### Density of states near the Fermi level, density and mean nearest-neighbour distance for a set of crystals of space group Cmcm

The table lists density of states near the Fermi level, density and mean nearest-neighbour distance for 12 crystals of space group Cmcm. All values were calculated with LDA in VASP 6.6.1.

\begin{tabular}{lrrr}
\hline
crystal & DOS within 0.2 eV of the Fermi level (states/eV per atom) & density (g/cm³) & mean nearest-neighbour distance (Å) \\
\hline
MoB & 0.44 & 8.824 & 2.06 \\
WB & 0.40 & 15.914 & 2.08 \\
Co & 1.44 & 9.399 & 2.34 \\
VSi2 & 0.55 & 4.721 & 2.43 \\
Ni2W & 0.44 & 14.254 & 2.49 \\
NbSi2 & 0.42 & 5.659 & 2.50 \\
HfSi2 & 0.21 & 8.305 & 2.54 \\
MoSi2 & 0.39 & 6.311 & 2.57 \\
Na2NiAs2 & 0.23 & 4.359 & 2.58 \\
Li2Ga & 0.23 & 3.246 & 2.58 \\
TaWSi & 0.53 & 14.179 & 2.62 \\
Rh2W & 0.80 & 15.592 & 2.65 \\
\hline
\end{tabular}

Rh2W has the largest mean nearest-neighbour distance in the table, at 2.65 Å. MoB has the smallest, at 2.06 Å. We find no clear trend of the mean nearest-neighbour distance with the density in this set.

The calculated volumes are from LDA. They are usually slightly smaller than measured, so the densities are slightly high.